The following table contains the minimum direct gap, birefringence and electronic permittivity of 12 crystals of space group P6_3mc. All values are calculated, using PBEsol in VASP.

```
crystal  minimum direct gap (eV)  birefringence, extraordinary less ordinary index  electronic relative permittivity
LiCSN                      4.414                                              0.34                               2.6
TiGeO4                     4.363                                              0.00                               2.6
TiCO4                      3.539                                              0.01                               3.2
MgS                        3.325                                              0.01                               4.1
ScAl2N3                    3.162                                              0.00                               5.6
ZnBeS2                     3.158                                              0.06                               5.7
CaAlPO                     2.924                                             -0.38                               6.1
Si2SnC3                    2.383                                              0.11                               8.0
CuCSN                      2.295                                              0.59                               5.0
ZnS                        2.122                                              0.01                               6.0
YAlCO                      2.111                                             -0.39                               7.6
CuSeCN                     1.822                                              0.45                               5.0
```

In most cases, a crystal with a higher electronic permittivity has a smaller minimum direct gap. CaAlPO and CuSeCN run against this tendency. CaAlPO has the higher electronic permittivity of the two (6.1 against 5.0), yet its minimum direct gap is larger (2.924 eV against 1.822 eV). Another exception concerns ZnBeS2 and CuCSN. Of the two, ZnBeS2 has the higher electronic permittivity, 5.7 as opposed to 5.0. Its minimum direct gap, however, is larger than that of CuCSN, at 3.158 eV against 2.295 eV. Of the crystals in the table, LiCSN has the largest minimum direct gap (4.414 eV) and CuSeCN the smallest (1.822 eV).